For 18 crystals that contain caesium, volume per atom and formation energy were calculated with SevenNet-0 using SevenNet. The results are listed below. The mean atomic mass needs no calculation. It is fixed by the formula.

| crystal | structure | mean atomic mass (u) | volume per atom (Å³) | formation energy (eV/atom) |
|---|---|---|---|---|
| Cs4Sn3PbF12 | Im-3m | 66.1 | 22.510 | -2.4678 |
| Cs2YAuCl6 | Fm-3m | 76.4 | 32.080 | -1.8069 |
| Cs2Ba3Sr3 | R3m | 117.6 | 64.034 | 0.1509 |
| Cs2ScInF6 | Fm-3m | 54.0 | 20.986 | -3.0614 |
| CsRb2Sn3Br9 | P-3m1 | 91.9 | 40.420 | -1.3174 |
| CsPbF3 | I4/mcm | 79.4 | 23.113 | -2.5171 |
| Cs5RbCl6 | P-3m1 | 80.2 | 42.380 | -2.0309 |
| Cs2SiF6 | Fm-3m | 45.3 | 20.665 | -3.1365 |
| CsKPbH6O6 | R3 | 32.1 | 12.587 | -1.2042 |
| Cs4GaB3Se12 | P1 | 79.1 | 32.332 | -0.6471 |
| Cs3MgBr5 | I4/mcm | 91.4 | 42.664 | -1.8352 |
| CsRb3Br2F2 | I4/mmm | 73.4 | 35.692 | -2.1301 |
| Cs3Mg3Br5Cl4 | P-1 | 67.5 | 31.525 | -1.8838 |
| CsMnH3 | cubic perovskite | 38.2 | 13.633 | 0.0812 |
| CsRbSb2O6 | Fm-3m | 55.8 | 14.196 | -1.3452 |
| CsLuC2O6 | C2/c | 42.8 | 16.035 | -2.2240 |
| CsRbGeF6 | F-43m | 45.0 | 20.218 | -2.7411 |
| CsPbBr3 | Pnma | 116.0 | 40.770 | -1.4425 |

Mean atomic mass generally follows volume per atom: crystals whose volume per atom is larger mostly have a higher mean atomic mass. The tendency does not hold for CsRb3Br2F2 and CsPbF3. With volume per atom values of 35.692 Å³ and 23.113 Å³, the mean atomic mass of CsRb3Br2F2 is lower: 73.4 u against 79.4 u. Cs5RbCl6 and CsRb2Sn3Br9 also break the tendency. Cs5RbCl6 has the larger volume per atom of the two, 42.380 Å³ against 40.420 Å³, but its mean atomic mass of 80.2 u is lower than the 91.9 u of CsRb2Sn3Br9.